Density, mean nearest-neighbour distance and minimum optical phonon frequency, computed for crystals of three elements

Listed are 13 crystals of three elements. For each, density, mean nearest-neighbour distance and minimum optical phonon frequency were calculated with SevenNet-0, using SevenNet 0.13.0.

| crystal | structure | density (g/cm³) | mean nearest-neighbour distance (Å) | min. optical phonon at Γ (cm⁻¹) |
|---|---|---|---|---|
| Mg2MnB6 | C2/m | 3.72 | 1.9070 | 170.4 |
| BSbO4 | I4_1/amd | 5.78 | 1.5894 | 166.1 |
| ScGaO3 | R-3 | 4.92 | 1.9919 | 158.3 |
| Ti2N2O | Cmc2_1 | 2.82 | 1.8667 | 121.5 |
| MgHgO2 | R-3m | 7.66 | 2.0460 | 112.3 |
| TiMnO4 | Cmmm | 4.52 | 1.9298 | 104.3 |
| Zr3HfSi4 | Pm | 6.63 | 2.6032 | 97.7 |
| Fe3Co2Ni | P-3m1 | 8.21 | 2.4562 | 90.9 |
| ZnSiO3 | R32 | 5.13 | 1.8537 | 73.0 |
| Ta2CuRh | I4/mmm | 14.08 | 2.7986 | 55.0 |
| LaAl3Hg | I4mm | 6.30 | 2.7879 | 46.8 |
| Co3Ag5Ru2 | P-6m2 | 10.04 | 2.6461 | 17.7 |
| LuTaO4 | P-4m2 | 10.42 | 2.0973 | -122.5 |

The highest minimum optical phonon frequency in the table is that of Mg2MnB6 (170.4 cm⁻¹), the lowest that of LuTaO4 (-122.5 cm⁻¹). A higher density mostly goes with a lower minimum optical phonon frequency. The tendency does not hold for MgHgO2 compared with ZnSiO3. Although MgHgO2 has the higher density (7.66 g/cm³, against 5.13 g/cm³ for ZnSiO3), its minimum optical phonon frequency of 112.3 cm⁻¹ is higher than the 73.0 cm⁻¹ of ZnSiO3. Where the phonon table shows a negative frequency, the frequency is imaginary, and the structure is not stable in this form.